Shown below are 14 crystals of space group P2/m with their density of states near the Fermi level and formation energy. All values were calculated with r2SCAN using GPAW 26.7.0.

```
crystal	DOS within 0.2 eV of the Fermi level (states/eV per atom)	formation energy (eV/atom)
HfTiNb2N4	0.397	-1.5262
Zr2TiMoN4	0.317	-1.5121
TiMo3N4	0.420	-0.8090
Ta2S5	0.496	-0.7936
TaMo3N4	0.470	-0.6374
ZrPtP2Cl2	0.238	-0.6222
TiAl	0.646	-0.3685
Al6Cu2Rh	0.301	-0.2904
PdSnTe2S2	0.191	-0.2516
SrZn2N2	0.174	-0.1845
Ta5W3	0.738	-0.0862
Cu5Pt	0.289	-0.0809
Al5Cd3	0.333	0.1825
SrHf5	1.148	0.3945
```

In this table, the formation energy and the density of states near the Fermi level show no clear relation to each other. The highest density of states near the Fermi level in the table belongs to SrHf5 (1.148 states/eV per atom), the lowest to SrZn2N2 (0.174 states/eV per atom).